Volume per atom and band gap computed for a set of crystals of space group P2_1/c

For this entry we calculated the volume per atom and band gap of 15 crystals of space group P2_1/c, using r2SCAN as implemented in VASP. The mean atomic mass column is taken from the formula, not from any of the runs.

| crystal | volume per atom (Å³) | band gap (eV) | mean atomic mass (u) |
|---|---|---|---|
| IrBi2 | 25.1 | 0.0 | 203.39 |
| PdBi | 21.5 | 0.0 | 157.70 |
| HgP2 | 23.2 | 0.3 | 87.51 |
| HfO2 | 11.4 | 4.6 | 70.16 |
| TaRuS4 | 16.9 | 0.0 | 68.38 |
| AgO | 13.5 | 0.1 | 61.93 |
| CdP2 | 23.5 | 0.7 | 58.12 |
| PbSe2O5 | 15.9 | 3.6 | 55.64 |
| ZrS2 | 20.7 | 1.0 | 51.78 |
| ZnCuS4 | 16.8 | 0.0 | 42.86 |
| CuP2 | 15.9 | 1.0 | 41.83 |
| ZrO2 | 11.8 | 4.1 | 41.07 |
| MgP4 | 19.6 | 0.8 | 29.64 |
| TiO2 | 9.7 | 2.7 | 26.62 |
| Na3BN2 | 13.5 | 2.3 | 17.97 |

Look at TiO2 2.7 eV, ZrO2 4.1 eV, HfO2 4.6 eV. One element is swapped for the next one down its group each time, and the band gap increases at every step. If you sort by band gap, you will see the volume per atom fall as the band gap rises for most of the crystals, though not for every one. For CdP2 and TaRuS4 the rule breaks down. The band gap is 0.7 eV for CdP2 and 0.0 eV for TaRuS4, while the volume per atom is 23.5 Å³ for CdP2 and 16.9 Å³ for TaRuS4, so the volume per atom of CdP2 is larger. ZrS2 and AgO likewise do not follow the tendency. Although ZrS2 has the larger band gap of the two (1.0 eV versus 0.1 eV), ZrS2 has a larger volume per atom, with 20.7 Å³ versus 13.5 Å³ for AgO. Split the table in two: the 5 crystals that contain oxygen average 3.0 eV in band gap, and the rest average 0.6 eV.